This table holds calculated isotopically pure lattice thermal conductivity at 300 K, density and mean nearest-neighbour distance for 7 crystals with the spinel structure that contain oxygen. The calculations used PET-OMat-S as implemented in UPET. Unlike the other columns, the mean atomic mass follows directly from the formula.

```
crystal  lattice thermal conductivity at 300 K, single isotopes (W/(m K))  density (g/cm³)  mean atomic mass (u)  mean nearest-neighbour distance (Å)
ZnIn2O4                                                             13.82            6.429                    51                                 2.10
ZnGa2O4                                                             18.46            5.890                    38                                 2.01
Mg2GeO4                                                             30.63            4.231                    26                                 1.89
CdAl2O4                                                              8.96            5.024                    33                                 1.99
Mg2SiO4                                                             27.70            3.450                    20                                 1.80
Zn2SiO4                                                              6.99            5.260                    32                                 1.81
MgAl2O4                                                             29.47            3.463                    20                                 1.94
```

Mg2SiO4 sits at the bottom in mean nearest-neighbour distance with 1.80 Å. ZnIn2O4 sits at the top with 2.10 Å. Where the mean atomic mass is higher, the mean nearest-neighbour distance is usually larger too. Compare Zn2SiO4 and MgAl2O4: mean atomic mass 32 u against 20 u, mean nearest-neighbour distance 1.81 Å against 1.94 Å. Despite the higher mean atomic mass, Zn2SiO4 has the smaller mean nearest-neighbour distance.